Summary of formation energy, lattice parameter c and density for crystals of space group I-4 that contain selenium

This memo collects calculated formation energy, lattice parameter c and density for 8 crystals of space group I-4 that contain selenium. The calculations were run with LDA in GPAW 26.7.0. Unlike the other columns, the mean atomic mass comes from the formula alone, not from the calculations.

```
crystal	formation energy (eV/atom)	c (Å)	density (g/cm³)	mean atomic mass (u)
LiIn2AgSe4	-0.60	11.6143	5.369	82.54
HfHg2Se4	-0.51	11.4646	7.935	127.94
AlCuHg2Se4	-0.42	11.3948	6.972	100.95
AlCdCuHgSe4	-0.50	11.3821	6.268	89.93
TiHg2Se4	-0.47	11.1391	7.155	109.28
LiGa2AgSe4	-0.65	10.8800	5.153	71.27
LiAl2AgSe4	-0.83	10.8075	4.427	60.58
Al2CdSe4	-0.78	10.6705	4.705	68.89
```

The mean atomic mass and the lattice parameter c mostly move in the same direction. A crystal with a higher mean atomic mass usually also has a larger lattice parameter c. Comparing TiHg2Se4 with LiIn2AgSe4 shows an exception. The mean atomic mass of TiHg2Se4 is higher (109.28 u against 82.54 u), while its lattice parameter c is smaller (11.1391 Å against 11.6143 Å). Calculations of this kind do not show whether all of these crystals can be made, and some of them exist only on paper.